Crystals with the Heusler structure: lattice parameter a and density of states near the Fermi level

We start from a table of 19 crystals with the Heusler structure. The columns give the lattice parameter a and density of states near the Fermi level, which were obtained from LAK calculations run in VASP.

\begin{tabular}{lrr}
\hline
crystal & a (Å) & DOS within 0.2 eV of the Fermi level (states/eV per atom) \\
\hline
LiMg2Tl & 6.9736 & 0.252 \\
LiMg2Ga & 6.6456 & 0.238 \\
LiMg2Zn & 6.6197 & 0.242 \\
NbAlW2 & 6.4232 & 0.924 \\
Ti2CuMo & 6.2984 & 0.794 \\
Ni2AgSn & 6.2631 & 0.571 \\
Ti2NiMo & 6.2256 & 0.474 \\
NbAlRu2 & 6.2209 & 0.022 \\
TiInNi2 & 6.1720 & 0.846 \\
NbCo2Ir & 6.1152 & 0.889 \\
LiAl2Pd & 6.1070 & 0.213 \\
HfAlNi2 & 6.1059 & 0.686 \\
NbCo2Ag & 6.1039 & 0.430 \\
NbAlCo2 & 6.0238 & 0.205 \\
TaAlNi2 & 6.0068 & 0.561 \\
TiGaNi2 & 5.9212 & 0.801 \\
TiAlNi2 & 5.9195 & 0.828 \\
TiZnNi2 & 5.9121 & 0.732 \\
MnCo2Si & 5.6547 & 0.295 \\
\hline
\end{tabular}

There is no obvious tendency linking density of states near the Fermi level and lattice parameter a among these crystals. In the sequence TiAlNi2 0.828 states/eV per atom, TiGaNi2 0.801 states/eV per atom, TiInNi2 0.846 states/eV per atom, only one element is replaced by the next one down its group, but the density of states near the Fermi level changes direction along the way. Reading down the density of states near the Fermi level column, NbAlW2 has the highest value at 0.924 states/eV per atom, and NbAlRu2 has the lowest at 0.022 states/eV per atom.